Table of formation energy, density and volume per atom for crystals that contain rhodium

The following table gives the formation energy, density and volume per atom of 7 crystals that contain rhodium. The values are results of MS2 calculations carried out in GPAW.

\begin{tabular}{lrrrr}
\hline
crystal & structure & formation energy (eV/atom) & density (g/cm³) & volume per atom (Å³) \\
\hline
ZrRhAs & half-Heusler & -1.0443 & 8.1 & 18.5 \\
TaRh & P4/mmm & -0.4766 & 15.3 & 15.4 \\
Zr3Al3Cu2Rh & P-62m & -0.6162 & 6.5 & 16.7 \\
HfRhAs & half-Heusler & -0.9519 & 10.8 & 18.2 \\
Au3Rh & Cu3Au type & 0.1708 & 17.7 & 16.3 \\
Mg2AgRh & Heusler & -0.3280 & 6.7 & 16.0 \\
TiRhAs & half-Heusler & -0.9034 & 7.5 & 16.7 \\
\hline
\end{tabular}

The volume per atom ranges from 15.4 Å³ for TaRh to 18.5 Å³ for ZrRhAs. The formation energy and the volume per atom broadly run against each other: crystals whose formation energy is higher mostly have a smaller volume per atom. An exception is Au3Rh: its formation energy is higher than that of TaRh (0.1708 eV/atom against −0.4766 eV/atom), yet its volume per atom is larger (16.3 Å³ against 15.4 Å³). Down the group the volume per atom does not change in one direction: TiRhAs 16.7 Å³, ZrRhAs 18.5 Å³, HfRhAs 18.2 Å³.